**Table of Poisson's ratio, transverse speed of sound, elastic constant C33 and elastic constant C44 for crystals of space group P6/mmm**

Listed here are 8 crystals of space group P6/mmm, each with its Poisson's ratio, transverse speed of sound, elastic constant C33 and elastic constant C44 as calculated in UPET at the PET-OMat-S level.

```json
[
  {"crystal": "ZrTi3B8", "Poisson's ratio": 0.14, "transverse speed of sound (km/s)": 6.88, "C33 (GPa)": 409, "C44 (GPa)": 241},
  {"crystal": "TaB2", "Poisson's ratio": 0.22, "transverse speed of sound (km/s)": 4.06, "C33 (GPa)": 407, "C44 (GPa)": 224},
  {"crystal": "LaFe3Sn2", "Poisson's ratio": 0.24, "transverse speed of sound (km/s)": 2.48, "C33 (GPa)": 146, "C44 (GPa)": 44},
  {"crystal": "CoSn", "Poisson's ratio": 0.27, "transverse speed of sound (km/s)": 2.69, "C33 (GPa)": 243, "C44 (GPa)": 64},
  {"crystal": "TaFe6Si6", "Poisson's ratio": 0.29, "transverse speed of sound (km/s)": 3.50, "C33 (GPa)": 346, "C44 (GPa)": 124},
  {"crystal": "CaZn2Pd3", "Poisson's ratio": 0.30, "transverse speed of sound (km/s)": 2.41, "C33 (GPa)": 187, "C44 (GPa)": 44},
  {"crystal": "YbPt5", "Poisson's ratio": 0.32, "transverse speed of sound (km/s)": 2.08, "C33 (GPa)": 353, "C44 (GPa)": 72},
  {"crystal": "LaCu3Pt2", "Poisson's ratio": 0.33, "transverse speed of sound (km/s)": 2.01, "C33 (GPa)": 230, "C44 (GPa)": 48}
]
```

- On the whole, the Poisson's ratio runs against the transverse speed of sound: where the transverse speed of sound is higher, the Poisson's ratio tends to be lower.
- TaFe6Si6 and LaFe3Sn2 break the pattern: TaFe6Si6 has the higher transverse speed of sound of the two (3.50 km/s versus 2.48 km/s), and still its Poisson's ratio (0.29) is higher than that of LaFe3Sn2 (0.24).
- The Poisson's ratio ranges from 0.14 for ZrTi3B8 up to 0.33 for LaCu3Pt2.